## Listing of lattice parameter c and band gap for crystals of space group R-3c that contain sulfur

Runs with PBEsol in VASP give the lattice parameter c and band gap of 18 crystals of space group R-3c that contain sulfur shown below.

```
crystal    c (Å)  band gap (eV)
Mn2S3    15.6705          0.000
FeCS3    15.7649          0.000
LiNbS3   16.1483          0.000
Zr3S     17.1069          0.000
LiBiS3   14.3407          0.000
LaCrS3   14.7805          0.356
ZnCS3    17.7421          0.464
ZrHgS3   17.6511          0.613
CdCS3    18.9092          0.633
Ca4PdS6  13.3851          0.690
ZrCdS3   17.3663          0.928
AlGaS3   16.7836          1.164
AlInS3   16.3665          1.248
CaCS3    20.3600          1.317
YAlS3    14.9643          1.331
LaAlS3   15.2542          1.335
Lu2S3    18.0155          2.276
Al2S3    16.3057          2.396
```

The band gap and the lattice parameter c show no clear relation here. Splitting the table gives a mean band gap of 1.495 eV for the 5 crystals that contain aluminium and 0.560 eV for the rest. With almost equal band gaps (1.317 eV and 1.335 eV), CaCS3 and LaAlS3 still differ clearly in lattice parameter c: 20.3600 Å against 15.2542 Å.